We calculated effective electron mass and band gap for 6 crystals that contain cadmium with LDA (VWN), using FLEUR, and put the results in the table below. The atomic positions and cells were relaxed with PBE first. The mean atomic mass follows directly from the chemical formula, so no calculation was needed for it.

| crystal | structure | mean atomic mass (u) | electron mass (mₑ) | band gap (eV) |
|---|---|---|---|---|
| CdTe | zinc blende | 120 | 0.03 | 0.3 |
| Cd3SnSe2S2 | P3m1 | 85 | 0.19 | 0.7 |
| La2CdP2Te | P-6m2 | 97 | 0.63 | 1.1 |
| MgCd2WO6 | I4/m | 53 | 0.32 | 1.6 |
| LiCdF3 | cubic perovskite | 35 | 0.48 | 2.4 |
| Li6CdO4 | P4_2/nmc | 20 | 0.54 | 2.7 |

Of all the crystals listed, La2CdP2Te comes out with the largest effective electron mass, 0.63 mₑ, while CdTe has the smallest, 0.03 mₑ. Roughly speaking, crystals with a larger effective electron mass tend to have a larger band gap too. It doesn't hold for La2CdP2Te compared with LiCdF3. Its effective electron mass is larger (0.63 mₑ against 0.48 mₑ), yet its band gap, at 1.1 eV, is smaller than that of LiCdF3, at 2.4 eV.

Keep in mind that LDA (VWN) tends to give band gaps that are smaller than the measured values.